### Calculated values of defect formation energy and outward shift of the neighbours across point defects in crystals that contain titanium

The table below lists the calculated defect formation energy and outward shift of the neighbours of 9 point defects in crystals that contain titanium. All values were obtained with PET-OMat-S in UPET 0.3.1.

```
crystal	crystal structure	defect	defect formation energy (eV)	mean outward shift of neighbours (Å)
TiTa2C3	I4/mmm	C vacancy (next to 5 Ta and 1 Ti), cell of 29 atoms	0.5	0.081
Ti4Co7Ge6	Im-3m	Co-on-Ti antisite, cell of 34 atoms	2.3	-0.044
HfTiW4	F-43m	Hf-on-W antisite, cell of 24 atoms	1.0	0.041
BaTiO3	P4mm	Ba vacancy, cell of 39 atoms	7.9	0.043
TiWSi2	Pmm2	W vacancy, cell of 31 atoms	1.4	-0.021
Ti3SiC2	P6_3/mmc	C-on-Si antisite, cell of 48 atoms	2.7	-0.050
Ti2SnB	P6_3/mmc	Ti vacancy, cell of 31 atoms	5.0	0.022
TiRh3	Cu3Au type	Rh-on-Ti antisite, cell of 32 atoms	3.6	-0.014
MgTiS3	Cm	Ti vacancy (site 1 of 2), cell of 29 atoms	5.2	0.044
```

The highest defect formation energy in the table belongs to the Ba vacancy in BaTiO3 (7.9 eV), and the lowest belongs to the C vacancy in TiTa2C3 (0.5 eV). No clear connection between the outward shift of the neighbours and the defect formation energy emerges from these values. The defects are neutral, and their energies refer to atoms exchanged with the pure elements.